A table of distance to the site's neighbours, change in volume per atom and maximum gap near the Fermi level for point defects in crystals that contain gallium

In the following table, 6 point defects in crystals that contain gallium are compared by their distance to the site's neighbours, change in volume per atom and maximum gap near the Fermi level, each value calculated with PBEsol in VASP.

| crystal | crystal structure | defect | mean distance to neighbours (Å) | change in volume (%) | max. gap near the Fermi level (eV) |
|---|---|---|---|---|---|
| ScGaBi2O6 | R3 | Cd-doped, cell of 40 atoms | 2.407 | -1.4 | 3.05 |
| GaP | wurtzite | C-doped, cell of 36 atoms | 2.017 | -2.7 | 1.32 |
| LiGaO2 | Pna2_1 | Zn-doped, cell of 32 atoms | 1.999 | 2.3 | 2.82 |
| GaInO3 | R32 | 12.5% Zn | 2.137 | -1.1 | 1.61 |
| Al3Ga4As7 | R3m | Bi-doped, cell of 42 atoms | 2.649 | 1.6 | 0.45 |
| Ga2InP3 | Imm2 | 16.7% Si, −1% biaxial strain in the (001) plane | 2.466 | 1.7 | 0.67 |

Among these crystals, the largest change in volume per atom belongs to Zn-doped LiGaO2 (2.3 %) and the smallest change in volume per atom to C-doped GaP (-2.7 %). Within this set, the change in volume per atom and the maximum gap near the Fermi level do not follow each other in any clear way.